Below are minimum direct gap and mean nearest-neighbour distance of 8 crystals that contain nitrogen. None of the values is measured. They were computed in VASP 6.6.1 with r2SCAN. Mean atomic mass comes from the chemical formula, not from the calculations.

```
crystal	minimum direct gap (eV)	mean atomic mass (u)	mean nearest-neighbour distance (Å)
YGaInN3 (Imm2)	1.2	52.6	2.2120
Ge2SnN4 (P2_1/m)	1.6	45.7	1.8638
CaMg2SbN (P4/mmm)	0.5	44.9	2.4201
LiGe2N3 (Cmc2_1)	3.5	32.4	1.8749
Y2Sc3Al3N8 (Cm)	1.6	31.6	2.0658
Li2TiN2 (P-3m1)	1.8	18.0	1.9960
BN (rock salt)	6.5	12.4	1.7465
LiN3 (R-3m)	4.5	12.2	1.4388
```

The minimum direct gap and the mean nearest-neighbour distance tend to move in opposite directions. Crystals with a larger minimum direct gap mostly have a smaller mean nearest-neighbour distance. Li2TiN2 and Ge2SnN4 form an exception. Li2TiN2 has a larger minimum direct gap (1.8 eV against 1.6 eV). Its mean nearest-neighbour distance is larger all the same (1.9960 Å against 1.8638 Å).